Listed below are 12 crystals that contain calcium and their elastic constant C11, elastic constant C12 and transverse speed of sound, each computed in UPET 0.3.1 with PET-OMat-S.

| crystal | structure | C11 (GPa) | C12 (GPa) | transverse speed of sound (km/s) |
|---|---|---|---|---|
| CaCuO2 | P4/mmm | 284 | 154 | 3.68 |
| CaAl2C2 | P-3m1 | 280 | 58 | 5.92 |
| Ca3TaO4 | Pm-3m | 252 | 56 | 3.31 |
| Ca2CoWO6 | Fm-3m | 247 | 99 | 3.39 |
| CaIr2 | cubic Laves | 231 | 134 | 2.19 |
| CaCoNiSi2 | I-4m2 | 174 | 45 | 3.54 |
| CaZnNiP2 | I-4m2 | 159 | 44 | 2.44 |
| Ca3SeC | Pm-3m | 123 | 12 | 3.82 |
| CaMg2AsP | P3m1 | 107 | 34 | 3.64 |
| BaCaWMoO8 | I-4 | 104 | 46 | 2.14 |
| BaCaLi2Bi2 | P-3m1 | 65 | 12 | 2.02 |
| CaSn2Pb | P4/mmm | 62 | 29 | 1.64 |

A broad positive relation between elastic constant C12 and elastic constant C11 is observed: a higher elastic constant C12 mostly goes with a higher elastic constant C11. Compare CaIr2 and CaAl2C2: the elastic constant C12 is higher for CaIr2 (134 GPa against 58 GPa), whereas the elastic constant C11 of CaIr2 is lower (231 GPa against 280 GPa). This does not follow the tendency.